Calculations with PET-MAD-S 1.6, carried out in UPET 0.3.1, provide the elastic constant C44, elastic constant C12 and Poisson's ratio of the 11 crystals of space group P-43m listed below.

```
crystal,C44 (GPa),C12 (GPa),Poisson's ratio
K4SnS4,9.15,10,0.262
LiBF4,21.14,29,0.288
Al3GaSb4,34.73,39,0.277
Ga4Sb3P,41.47,40,0.251
Ga4SbAs3,48.67,42,0.235
Cd4SeS3,22.11,52,0.384
Zn4SeS3,45.52,58,0.299
Si7C,82.49,74,0.240
Cu4SnP4,23.13,78,0.399
Ge5C3,117.47,83,0.204
Si3SnC4,203.31,120,0.178
```

A tendency is apparent: where the Poisson's ratio is higher, the elastic constant C44 is usually lower. The tendency is not followed by Zn4SeS3 and K4SnS4. Here Zn4SeS3 has the higher Poisson's ratio, 0.299 compared with 0.262, while its elastic constant C44 of 45.52 GPa is higher than the value of 9.15 GPa for K4SnS4. Of the crystals in the table, Cu4SnP4 has the highest Poisson's ratio, at 0.399, and Si3SnC4 has the lowest, at 0.178.